### Calculated band gap, effective electron mass and lattice parameter c of crystals of space group I-42d that contain sulfur

Below you will find 8 crystals of space group I-42d that contain sulfur, each with its band gap, effective electron mass and lattice parameter c. These numbers were calculated, not measured: the method is PBEsol, and the program is VASP. Band gaps from PBEsol tend to come out smaller than measured values.

```
crystal  band gap (eV)  electron mass (mₑ)  c (Å)
AlCuS2           1.764                0.21  10.46
Ga2GeS           0.687                0.06  11.29
AlAgS2           1.832                0.21  10.45
AuBS2            1.488                0.23   8.96
ScAgS2           1.625                0.84  11.65
AlAuS2           0.729                0.14  10.61
KInS2            1.915                0.31   8.82
NaGaS2           2.613                0.27   8.95
```

Of all the crystals in the table, ScAgS2 has the largest lattice parameter c, 11.65 Å, and KInS2 has the smallest, 8.82 Å. As a general tendency, the lattice parameter c is smaller where the band gap is larger.

Here is one case that does not fit: the band gap is 1.764 eV for AlCuS2 and 1.488 eV for AuBS2, while the lattice parameter c is 10.46 Å for AlCuS2 and 8.96 Å for AuBS2, so AlCuS2 has the larger lattice parameter c of the two. ScAgS2 and AlAuS2 are another exception: ScAgS2 has the larger band gap (1.625 eV against 0.729 eV), yet its lattice parameter c is larger than that of AlAuS2 (11.65 Å against 10.61 Å). Look at the series AlCuS2 10.46 Å, AlAgS2 10.45 Å, AlAuS2 10.61 Å. Only one element is swapped, each time for the next one down its group, yet the lattice parameter c does not move in one direction throughout.